Using GPAW and PBEsol+D3(BJ), we determined the change in volume per atom and maximum gap near the Fermi level of 7 point defects in crystals that contain phosphorus. The table summarizes these results.

\begin{tabular}{lrrrr}
\hline
crystal & crystal structure & defect & change in volume (\%) & max. gap near the Fermi level (eV) \\
\hline
Ga2AsP & R3m & 12.5\% Si & -0.88 & 0.5 \\
GaInP2 & P3m1 & 25\% Cd & -0.75 & 0.8 \\
Al2Ga4As3P3 & P3m1 & Ge-doped, cell of 36 atoms & 0.63 & 0.8 \\
ZnSiP2 & I-42d & 25\% Sn & 4.40 & 1.1 \\
GaAlP2 & P3m1 & Si-doped, cell of 36 atoms & 0.55 & 1.2 \\
GaP & zinc blende & 6.25\% Se & 0.82 & 1.3 \\
B6P & R-3m & Si-doped, cell of 28 atoms & 1.41 & 2.4 \\
\hline
\end{tabular}

Among these crystals, the maximum gap near the Fermi level was largest for Si-doped B6P, with 2.4 eV, and smallest for Ga2AsP with 12.5% Si, with 0.5 eV. The data showed a general tendency for the maximum gap near the Fermi level to be larger where the change in volume per atom was larger. Against this tendency, the change in volume per atom of ZnSiP2 with 25% Sn (4.40 %) exceeded that of GaP with 6.25% Se (0.82 %), while the maximum gap near the Fermi level of ZnSiP2 with 25% Sn, at 1.1 eV, was smaller than that of GaP with 6.25% Se, at 1.3 eV.